## Numerical experiment: density and formation energy of crystals of three elements

The following table gives the density and formation energy of 9 crystals of three elements. The values are results of r2SCAN calculations carried out in the unnamed plane-wave code. The mean atomic mass is not a calculated result. It follows directly from the chemical formula.

```
crystal    structure  mean atomic mass (u)  density (g/cm³)  formation energy (eV/atom)
Na3ClF2         C2/m                 23.74              2.5                      -2.589
Ga2HgSn           Cm                114.69              8.5                       0.136
GaInSb2         R-3m                107.02              6.9                       0.016
InAuSn2       P4/mmm                137.30              9.5                       0.125
Ga4AsP3         Amm2                 55.84              4.4                      -0.502
Ga2MoO6     P4_2/mnm                 36.82              5.9                      -2.011
Ti3Cu7Mo3        R3m                 67.41              8.3                       0.058
Ca2ZnTe3      P6_322                 88.06              4.9                      -1.243
TiMoN2      P6_3/mmc                 42.96              7.3                      -1.077
```

Sorting the table by mean atomic mass shows the formation energy increasing for the most part. A departure from this is found for Ca2ZnTe3 and Ga4AsP3. Although the mean atomic mass of Ca2ZnTe3 is higher (88.06 u versus 55.84 u), its formation energy is lower (-1.243 eV/atom versus -0.502 eV/atom). No crystal in the table exceeds Ga2HgSn in formation energy (0.136 eV/atom), and none falls below Na3ClF2 (-2.589 eV/atom).